### Table of mean nearest-neighbour distance and work function for films that contain yttrium

The values in the following table are the mean nearest-neighbour distance and work function of 14 films that contain yttrium. I obtained them from PBE calculations carried out in GPAW 26.7.0.

```
crystal,crystal structure,film,mean nearest-neighbour distance (Å),work function (eV)
YGe(110),Cmcm,12.0 Å,2.81,2.5
YRuBi(110),half-Heusler,7.1 Å,2.76,3.6
YNi2Si2(100),I4/mmm,7.9 Å,2.40,4.2
LuYAs2(001),–,"12 Å, Lu at the surface",2.84,4.1
YHfCoNi(010),Pmc2_1,10.3 Å,2.55,3.0
YScP2(001),–,"11 Å, Y at the surface",2.65,3.8
LuYAlGe2Sn(100),–,"10 Å, Lu at the surface",2.79,3.6
YGaB(11-20),–,"8 Å, B at the surface",2.15,3.0
LaYAlGe2Sn(100),–,"10 Å, La at the surface",2.90,2.5
YGaSi(11-20),–,"8 Å, Si at the surface",2.68,4.1
YIn3(111),–,"11 Å, In at the surface",3.22,3.9
Y2In3Pb3(111),–,"11 Å, Pb at the surface",3.23,3.7
YAlGe(100),Cmcm,6.1 Å,2.78,3.5
LiYGa(11-20),–,"8 Å, Li at the surface",2.73,3.4
```

Between mean nearest-neighbour distance and work function there is no evident link in these data. I compared the 4 crystals that contain germanium with the remainder. Their mean work function is 3.0 eV, that of the others 3.7 eV.